We calculated the Fermi velocity and bulk modulus of 8 crystals that contain tellurium with PBEsol in VASP. The results are collected in the table below. The mean atomic mass follows from the chemical formula alone, so it is not a calculated result.

```
crystal	structure	mean Fermi velocity (×10⁵ m/s)	bulk modulus (GPa)	mean atomic mass (u)
Cd2TeS	R-3m	5.40	67.33	96.1
YTe	WC type	2.73	66.20	108.3
ZnTe	NiAs type	5.71	63.99	96.5
GeTe	NiAs type	6.78	54.73	100.1
ZnPbTe2	R-3m	6.07	52.51	131.9
GaInTe2	P4/mmm	7.90	51.41	109.9
GaSnTe2	P4/mmm	5.93	48.72	110.9
HgTe	I-4m2	11.04	42.10	164.1
```

HgTe has the highest Fermi velocity, 11.04 ×10⁵ m/s. YTe has the lowest, 2.73 ×10⁵ m/s. In general, the Fermi velocity is lower where the bulk modulus is higher, although there are exceptions. Compare GeTe and GaSnTe2. GeTe has the higher bulk modulus, 54.73 GPa against 48.72 GPa. Its Fermi velocity, however, is higher: 6.78 ×10⁵ m/s against 5.93 ×10⁵ m/s.